## Calculated lattice parameter a and density of crystals of space group P2/m that contain sulfur

Calculations with PET-MAD-S 1.6+D3(BJ) in UPET were carried out for 9 crystals of space group P2/m that contain sulfur. The resulting lattice parameter a and density are summarized in the table. No calculation is required for the mean atomic mass, which is determined by the formula.

```
crystal    mean atomic mass (u)  a (Å)  density (g/cm³)
W2SeS3                     90.5   5.55            8.046
W2Se3S                    106.1   5.66            8.775
PtSnSe2S2                  89.3   5.63            6.623
ZrHfSe2S2                  82.0   6.08            5.633
SnSeS                      76.6   6.06            5.192
HfSeS                      96.5   6.09            6.704
ScAg2AsS4                  58.0   6.51            5.077
ScAg2BiS4                  74.7   6.64            6.043
ScAg2SbS4                  63.8   6.62            5.300
```

In most cases, the lattice parameter a is smaller where the mean atomic mass is higher. Counter to the trend, W2Se3S shows a lattice parameter a of 5.66 Å, which is larger than the 5.55 Å found for W2SeS3, even though W2Se3S has the higher mean atomic mass (106.1 u against 90.5 u).

HfSeS and PtSnSe2S2 likewise run counter to the trend, since for HfSeS a higher mean atomic mass (96.5 u versus 89.3 u) is accompanied by a larger lattice parameter a (6.09 Å versus 5.63 Å). Values of the lattice parameter a range from 5.55 Å for W2SeS3 to 6.64 Å for ScAg2BiS4.